Calculated lattice thermal conductivity at 300 K, minimum direct gap and bulk modulus for crystals of three elements

The table lists the lattice thermal conductivity at 300 K, minimum direct gap and bulk modulus of 7 crystals of three elements, calculated with PBEsol in VASP 6.6.1.

| crystal | structure | lattice thermal conductivity at 300 K (W/(m K)) | minimum direct gap (eV) | bulk modulus (GPa) |
|---|---|---|---|---|
| ZrHf3O8 | P2/m | 16.40 | 3.733 | 224.1 |
| CdGeN2 | R-3m | 7.31 | 0.950 | 188.8 |
| Mg3ZnSe4 | P-43m | 12.21 | 2.081 | 51.6 |
| ZnAl2S4 | spinel | 12.16 | 2.401 | 93.1 |
| CoAgO2 | P6_3/mmc | 61.24 | 0.416 | 188.2 |
| Cs2PtS2 | Immm | 3.59 | 1.575 | 36.6 |
| Cs2GeCl6 | Fm-3m | 0.53 | 2.177 | 11.6 |

No crystal in the table exceeds the bulk modulus of ZrHf3O8, which is 224.1 GPa, and none falls below that of Cs2GeCl6, which is 11.6 GPa. Crystals with a higher lattice thermal conductivity at 300 K tend to have a higher bulk modulus. The tendency does not hold for Mg3ZnSe4 and CdGeN2. The lattice thermal conductivity at 300 K of Mg3ZnSe4, 12.21 W/(m K), is higher than that of CdGeN2, 7.31 W/(m K), but its bulk modulus, 51.6 GPa, is lower than the 188.8 GPa of CdGeN2.